**Numerical experiment: ionisation energy, electron affinity and minimum direct gap of films that contain lead**

In this experiment 10 films that contain lead were calculated with PBE in GPAW 26.7.0, and their ionisation energy, electron affinity and minimum direct gap are set out below. The structures used here come from an earlier relaxation carried out with PBEsol.

| crystal | crystal structure | film | ionisation energy (eV) | electron affinity (eV) | minimum direct gap (eV) |
|---|---|---|---|---|---|
| PbO2(100) | Pbcn | 10.1 Å | 7.5 | 7.36 | 0.2 |
| PbF2(010) | Pnma | 7.7 Å | 6.3 | 1.98 | 4.4 |
| ZnPbS2(010) | Cm | 3.7 Å | 5.4 | 2.85 | 2.6 |
| PbTe(110) | rock salt | 4.6 Å | 4.5 | 3.34 | 1.3 |
| PbS(110) | rock salt | 8.3 Å | 4.4 | 3.16 | 1.3 |
| Sn2PbTe2Se(11-20) | P3m1 | 8.8 Å | 4.4 | 3.68 | 0.8 |
| PbSe(001) | rock salt | 18.3 Å | 4.3 | 3.47 | 0.8 |
| Pb3TeSe2(110) | I4/mmm | 6.2 Å | 4.3 | 3.30 | 1.0 |
| SnPb3Te2Se2(100) | C2/m | 14.4 Å | 3.9 | 3.59 | 0.3 |
| PbSnS2(110) | P4/mmm | 8.7 Å | 3.6 | 3.39 | 0.2 |

On the whole, the electron affinity is smaller where the minimum direct gap is larger. Sn2PbTe2Se(11-20) and PbSnS2(110) do not fit the pattern. With 0.8 eV, Sn2PbTe2Se(11-20) has a larger minimum direct gap than PbSnS2(110) with 0.2 eV, yet the electron affinity of Sn2PbTe2Se(11-20) (3.68 eV) is larger than that of PbSnS2(110) (3.39 eV). Averaged over the 3 crystals that contain tin, the minimum direct gap is 0.4 eV, against 1.7 eV for the others.